Listed are 14 crystals of space group Pm together with their density, Poisson's ratio and Young's modulus. The values were calculated in MACE with MACE-MPA-0.

```
crystal,density (g/cm³),Poisson's ratio,Young's modulus (GPa)
Zr3TaSi4,6.93,0.2314,260
Zr2TiNbSi4,5.50,0.2442,246
TiInH2O4,4.87,0.2719,154
Mn2FeCo2Ni7,8.48,0.2776,251
Ti3CoSi4,4.71,0.2888,184
CoNiIr2Si4,9.55,0.2970,229
Ni4Si3Ge,6.52,0.3050,183
Fe3Co2Ni6Pt,9.87,0.3054,224
Ga3In5Sb4P4,5.02,0.3106,61
CoNi2PdGe4,8.35,0.3148,140
Mg3Zn5Te8,4.65,0.3178,46
NiPt3Si4,10.84,0.3247,188
ZnCd2HgS4,5.18,0.3550,45
Ni2Pd4GeSn2,9.87,0.4018,77
```

Taken as a whole, the data suggest that a higher Poisson's ratio is usually accompanied by a lower Young's modulus. Fe3Co2Ni6Pt and TiInH2O4 illustrate that the relation is not strict: Fe3Co2Ni6Pt has the higher Poisson's ratio of the two (0.3054 against 0.2719), yet the higher Young's modulus (224 GPa against 154 GPa). With 0.4018, Ni2Pd4GeSn2 shows the highest Poisson's ratio of the set, while Zr3TaSi4, with 0.2314, shows the lowest.

These results do not indicate whether every crystal listed can be prepared. Some of them have not been made and exist only in calculations.